## Calculated formation energy and minimum optical phonon frequency for crystals that contain tin

In this exercise we look at 6 crystals that contain tin. Their formation energy and minimum optical phonon frequency were calculated with PBE, using GPAW 26.7.0, and are listed in the table.

```
crystal	structure	formation energy (eV/atom)	min. optical phonon at Γ (cm⁻¹)
SnPbSeS	Pmm2	-0.4754	19.61
SnPbTe3	R3m	-0.1875	31.18
Ti2SnPbO6	P4/mmm	-2.2075	-188.22
Li2CuSn	Heusler	-0.1918	73.39
Si6SnC	P-42m	0.3087	83.07
GaSn	NiAs type	0.0596	84.25
```

- In most cases, a crystal with a higher formation energy also has a higher minimum optical phonon frequency.
- Against this tendency, SnPbTe3 has a higher formation energy than Li2CuSn (-0.1875 eV/atom against -0.1918 eV/atom) and still a lower minimum optical phonon frequency (31.18 cm⁻¹ against 73.39 cm⁻¹).
- Grouping the crystals helps here: the 3 that contain lead have a mean formation energy of -0.9568 eV/atom, the rest a mean of 0.0588 eV/atom.
- Si6SnC has the highest formation energy in the table, 0.3087 eV/atom, and Ti2SnPbO6 the lowest, -2.2075 eV/atom.

Imaginary phonon frequencies appear in this table with a minus sign. Any such value indicates that the structure, as given, is not stable.